# Volume per atom and effective electron mass for a set of crystals of four elements

The volume per atom and effective electron mass given here for 14 crystals of four elements came from PBEsol calculations run in CP2K.

```
crystal             volume per atom (Å³)  electron mass (mₑ)
Zn2SiGeAs4 (I-4)                  22.412                0.03
AlCd2AgSe4 (I-42m)                26.596                0.07
Ba2CdHgO4 (Pmn2_1)                17.557                0.28
Cs2YAgCl6 (Fm-3m)                 29.780                0.37
Rb2TaNbO6 (Fm-3m)                 13.120                0.38
Ba2ZrHfO6 (P4/mmm)                14.631                0.47
SrCaZr2O6 (Imm2)                  13.543                0.69
Zr2HfTiO8 (C222)                  13.357                0.80
CaTa2SnO7 (Imma)                  13.197                0.84
LaLu3Y2O9 (Cm)                    13.595                0.95
ZrHf2TiO8 (Cm)                    13.213                0.99
Y2TaNbO8 (P1)                     11.764                1.37
Sr2ZnMoO6 (I4/m)                  12.486                1.69
ZrNbNO3 (P2_1)                    11.216                2.33
```

The largest volume per atom in the table belonged to Cs2YAgCl6 (29.780 Å³), the smallest to ZrNbNO3 (11.216 Å³). In most pairs of crystals, the one with the larger effective electron mass had the smaller volume per atom. LaLu3Y2O9 and Rb2TaNbO6 did not fit this. The effective electron mass of LaLu3Y2O9 was larger (0.95 mₑ against 0.38 mₑ), but its volume per atom, 13.595 Å³, was larger than the 13.120 Å³ of Rb2TaNbO6. The 11 crystals that contain oxygen had a mean volume per atom of 13.425 Å³, the others one of 26.263 Å³.